## Density and volume per atom computed for a set of crystals that contain arsenic

Each of the 19 crystals that contain arsenic in the table was calculated with PBE in VASP, and the table gives the resulting density and volume per atom.

```
crystal    structure  density (g/cm³)  volume per atom (Å³)
Ca2CuAs3        Immm              4.1                  24.9
In4Sb3As       P-4m2              5.3                  34.9
InAs            Cmcm              6.5                  24.2
YAs4           Im-3m              4.9                  26.4
In5Sb3As2         Pm              6.7                  26.9
AlAs        P6_3/mmc              3.8                  22.6
Sr3Zn2As4       C2/m              4.9                  26.1
Sc2SbAs       P6/mmm              4.2                  28.4
AsI        rock salt              5.7                  29.2
Si3As         P4/mmm              4.1                  15.9
AlAs2         P4/nmm              4.3                  22.8
RuAs3       P6_3/mmc              7.0                  19.2
RbTaAs2       P6/mmm              4.9                  35.6
Ga2InAs3      Cmc2_1              5.2                  25.6
Mo2As           R-3m              9.2                  16.0
As2Se         rutile              5.1                  24.9
Ga5As2P3       I-4m2              4.5                  22.0
B5As2           R-3m              3.8                  12.8
Ga3SbAs2        Imm2              5.2                  25.8
```

Sorting the crystals by density does not bring any clear order into their volumes per atom. Density is the mean atomic mass divided by the volume per atom. With the mass in u and the volume in Å³, multiplying this ratio by 1.6605 gives the density in g/cm³.